## Crystals of space group P-4m2: Debye temperature and elastic constant C11

For 17 crystals of space group P-4m2, the table gives the Debye temperature and elastic constant C11 as calculated with PET-OMAD-S in UPET.

\begin{tabular}{lrr}
\hline
crystal & elastic Debye temperature (K) & C11 (GPa) \\
\hline
InBN2 & 662.0 & 394.7 \\
Si3Ge & 470.8 & 154.2 \\
GaInN2 & 456.9 & 268.1 \\
Ni2NF & 420.0 & 209.8 \\
AlGa3P4 & 419.4 & 147.1 \\
La2Pd3Pt3 & 324.5 & 205.6 \\
In2PN & 322.1 & 170.2 \\
Na2InCuP2 & 284.8 & 89.0 \\
Al3InSb2As2 & 279.0 & 99.2 \\
AlInAs2 & 277.7 & 106.9 \\
Mg2SeS & 263.2 & 73.8 \\
Li3MgCd4 & 244.1 & 91.1 \\
Zn4Te3Se & 228.2 & 88.9 \\
GePb4C3 & 218.7 & 111.7 \\
GaIn3Sb2As2 & 217.6 & 85.1 \\
In3CuSb2S2 & 209.1 & 91.1 \\
Cd3HgS4 & 196.1 & 87.3 \\
\hline
\end{tabular}

- The highest Debye temperature belongs to InBN2 at 662.0 K, the lowest Debye temperature to Cd3HgS4 at 196.1 K.
- Crystals with a higher elastic constant C11 mostly have a higher Debye temperature as well.
- One exception is GePb4C3 compared with Na2InCuP2: a higher elastic constant C11 (111.7 GPa against 89.0 GPa), but a lower Debye temperature (218.7 K against 284.8 K).
- The Debye temperature averages 465.2 K among the 4 crystals that contain nitrogen and 279.5 K among the rest.

Calculations of this kind do not show whether all of these crystals can be made, and some exist only on paper.